Below are 12 point defects in crystals that contain tantalum. Their density of states near the Fermi level and defect formation energy come from PBEsol calculations run in GPAW.

\begin{tabular}{lrrrr}
\hline
crystal & crystal structure & defect & DOS within 0.4 eV of the Fermi level (states/eV per atom) & defect formation energy (eV) \\
\hline
TaNb5C6 & P-6 & Nb vacancy (site 2 of 4), cell of 35 atoms & 0.35 & 6.60 \\
Ta2NbC3 & P-3m1 & Ta vacancy, cell of 23 atoms & 0.29 & 4.78 \\
HfTa2Ge6 & C222 & Ta vacancy, cell of 35 atoms & 0.31 & 2.84 \\
TaCo2Rh & P4/mmm & Co vacancy, cell of 31 atoms & 0.97 & 2.20 \\
TaSiC2 & P3m1 & Si-on-C antisite (site 5 of 6), cell of 36 atoms & 0.31 & 1.99 \\
TaN & WC type & H interstitial, cell of 37 atoms & 0.07 & 1.01 \\
TiTaSi4 & Amm2 & Ti-on-Si antisite (site 3 of 4), cell of 30 atoms & 0.42 & 0.44 \\
ScTaH2 & Pmmm & C interstitial, cell of 33 atoms & 0.35 & 0.23 \\
TaNbC2 & Pmm2 & Nb-on-Ta antisite, cell of 32 atoms & 0.74 & 0.05 \\
Ti2TaNbSi8 & Cm & Si vacancy (site 2 of 6), cell of 23 atoms & 0.31 & -0.02 \\
TiTaSi2 & R-3m & O interstitial, cell of 29 atoms & 0.53 & -0.23 \\
Zr3TaC4 & R-3m & Zr-on-Ta antisite, cell of 32 atoms & 0.21 & -0.55 \\
\hline
\end{tabular}

There is no clear connection here between the defect formation energy and the density of states near the Fermi level. The 3 crystals that contain titanium have a mean defect formation energy of 0.06 eV, the others one of 2.13 eV. The defect formation energy ranges from -0.55 eV for the Zr-on-Ta antisite in Zr3TaC4 up to 6.60 eV for the Nb vacancy in TaNb5C6. The defects are neutral, and their energies are for atoms exchanged with the pure elements.